Calculated mean nearest-neighbour distances of crystals that contain germanium

The table lists mean nearest-neighbour distances for 11 crystals that contain germanium, calculated with SevenNet-0+D3(BJ) in SevenNet 0.13.0. The column of mean atomic mass needs no calculation, since the formula fixes it.

\begin{tabular}{lrr}
\hline
crystal & mean nearest-neighbour distance (Å) & mean atomic mass (u) \\
\hline
CsGeI3 (cubic perovskite) & 3.1842 & 117 \\
Na3AlGeSe (Ima2) & 2.7303 & 41 \\
SiGe6Sn5 (P3m1) & 2.5412 & 88 \\
MgGeBr6 (R3) & 2.5219 & 72 \\
In2Ge2O7 (Fd-3m) & 1.9642 & 44 \\
GeSnO4 (P-42\_1m) & 1.9372 & 43 \\
ZnGeO3 (R-3) & 1.9132 & 37 \\
HfSi2GeO8 (Cmm2) & 1.8301 & 36 \\
SiGeO4 (Immm) & 1.8015 & 27 \\
Si6GeSnO16 (C2/m) & 1.7966 & 26 \\
SiGeO4 (C222\_1) & 1.6542 & 27 \\
\hline
\end{tabular}

Broadly, a crystal with a larger mean nearest-neighbour distance also has a higher mean atomic mass. This does not hold for Na3AlGeSe and MgGeBr6. Although Na3AlGeSe has the larger mean nearest-neighbour distance (2.7303 Å against 2.5219 Å), its mean atomic mass of 41 u is lower than the 72 u of MgGeBr6.